For 8 crystals of the NiAs type, I calculated the lattice parameter c and degree of spin polarisation near the Fermi level with PBEsol, using VASP. The values are collected below. Unlike the other columns, the mean atomic mass is taken from the formula rather than from any calculation.

```
crystal,c (Å),degree of spin polarisation (%),mean atomic mass (u)
CoPt,8.434,65,127.01
GdN,6.000,99,85.63
CoAg,8.918,74,83.40
CrSe,5.783,44,65.48
FeAs,4.844,34,65.38
CoNi,8.013,70,58.81
FeS,5.023,12,43.95
MnS,5.688,17,43.50
```

As a rule, though not without exceptions, a higher degree of spin polarisation near the Fermi level goes together with a larger lattice parameter c in this table. One departure from the trend: GdN has a higher degree of spin polarisation near the Fermi level than CoPt (99 % versus 65 %), while its lattice parameter c is smaller (6.000 Å versus 8.434 Å). A mean lattice parameter c of 8.455 Å is found for the 3 crystals that contain cobalt, compared with 5.468 Å for the remainder.